The table lists the volume per atom, density and formation energy of 8 crystals that contain niobium, calculated with PBE in VASP. The column for mean atomic mass is derived from the formula, not from the calculations.

| crystal | volume per atom (Å³) | mean atomic mass (u) | density (g/cm³) | formation energy (eV/atom) |
|---|---|---|---|---|
| ScNbNi2 (Pm) | 15.4 | 63.8 | 6.895 | −0.297 |
| NbSbSe4 (Cmmm) | 27.5 | 88.4 | 5.348 | −0.314 |
| TiNbSiGe (Pmm2) | 16.0 | 60.4 | 6.260 | −0.369 |
| Nb2C (Pbcn) | 14.1 | 65.9 | 7.784 | −0.562 |
| KNaNbBiO6 (Pmmm) | 13.8 | 46.0 | 5.533 | −1.774 |
| Nb3WO8 (P2/m) | 11.8 | 49.2 | 6.922 | −2.365 |
| TaNbV2O8 (Imm2) | 11.2 | 42.0 | 6.231 | −2.580 |
| Ba2YNbO6 (P4/mmm) | 15.5 | 55.2 | 5.904 | −3.017 |

Of all crystals listed, NbSbSe4 has the largest volume per atom (27.5 Å³), while TaNbV2O8 has the smallest volume per atom (11.2 Å³). In most cases, the crystals with the higher mean atomic mass also have the larger volume per atom. The tendency does not hold for Nb2C and TiNbSiGe. Although Nb2C has a higher mean atomic mass, 65.9 u compared with 60.4 u, its volume per atom of 14.1 Å³ is smaller than the 16.0 Å³ of TiNbSiGe. Separating the 4 crystals that contain oxygen from the rest gives mean volume per atom values of 13.1 Å³ and 18.2 Å³, respectively.